The table lists the distance to the site's neighbours and change in volume per atom of 9 chlorine-doped crystals, calculated with PET-OMAD-S in UPET 0.3.1.

```
crystal    crystal structure                      defect  mean distance to neighbours (Å)  change in volume (%)
MoCS                  Cmc2_1  Cl-doped, cell of 36 atoms                             2.13                 0.689
Cu2O                   Pn-3m  Cl-doped, cell of 24 atoms                             2.16                 6.436
Nb2Cr2CN                P4mm  Cl-doped, cell of 24 atoms                             2.35                 4.122
MgZnO2                  C2/m  Cl-doped, cell of 36 atoms                             2.37                 5.209
TiS                  WC type  Cl-doped, cell of 54 atoms                             2.47                 0.083
LaMo6S8                  R-3  Cl-doped, cell of 30 atoms                             2.55                 1.196
Mg2Zn3Te5                R3m  Cl-doped, cell of 40 atoms                             2.76                -0.573
Ge4Te2SeS                 Pm  Cl-doped, cell of 32 atoms                             3.02                 0.357
Sn3TeSe2               P-3m1  Cl-doped, cell of 24 atoms                             3.12                -0.403
```

Where the change in volume per atom is larger, the distance to the site's neighbours is usually smaller, although the relation is not strict. Cl-doped MgZnO2 does not follow this pattern: its change in volume per atom is larger than that of Cl-doped MoCS (5.209 % against 0.689 %), yet its distance to the site's neighbours is larger (2.37 Å against 2.13 Å). Among the 3 crystals that contain tellurium, the change in volume per atom averages -0.206 %. Among the remaining crystals it averages 2.956 %.